Point defects in crystals that contain arsenic: distance to the site's neighbours, substitution energy and maximum gap near the Fermi level from calculation

The table lists the calculated distance to the site's neighbours, substitution energy and maximum gap near the Fermi level of 9 point defects in crystals that contain arsenic, obtained at the PBEsol level with VASP.

\begin{tabular}{lrrrrr}
\hline
crystal & crystal structure & defect & mean distance to neighbours (Å) & substitution energy (eV) & max. gap near the Fermi level (eV) \\
\hline
Al2AsP & R3m & N-doped, cell of 28 atoms & 2.00 & -0.296 & 1.0 \\
Al4SbAs3 & Pmm2 & Bi-doped, cell of 32 atoms & 2.68 & 0.554 & 0.6 \\
Ga4In2AsP5 & Cm & Hf-doped, cell of 24 atoms & 2.50 & 0.149 & 0.7 \\
AlB2Sb2As & P3m1 & Sn-doped, cell of 24 atoms & 2.30 & 0.372 & 0.3 \\
AlInAsP & R3m & Sn-doped, cell of 28 atoms & 2.59 & 1.103 & 1.0 \\
ZnBeSi2As4 & I-4 & In-doped, cell of 32 atoms & 2.58 & 1.175 & 1.0 \\
Ca6As2Br3Cl3 & P-4m2 & S-doped, cell of 28 atoms & 2.78 & 2.086 & 1.6 \\
RuAs2 & Pnnm & Ir-doped, cell of 24 atoms & 2.48 & 0.127 & 0.4 \\
Al2Ga2SbAs3 & Pmm2 & Te-doped, cell of 32 atoms & 2.71 & 0.253 & 0.5 \\
\hline
\end{tabular}

Among these crystals, S-doped Ca6As2Br3Cl3 had the largest distance to the site's neighbours, at 2.78 Å, and N-doped Al2AsP the smallest, at 2.00 Å. Broadly, the crystals with the larger distances to the site's neighbours were also those with the higher substitution energies.

Not every pair followed this tendency. Te-doped Al2Ga2SbAs3 had the larger distance to the site's neighbours (2.71 Å against 2.58 Å for In-doped ZnBeSi2As4), yet its substitution energy was lower: 0.253 eV against 1.175 eV. The 3 crystals that contain phosphorus had a mean distance to the site's neighbours of 2.36 Å, the rest one of 2.59 Å. All defects were treated as neutral. Their energies assumed that atoms were exchanged with the pure elements.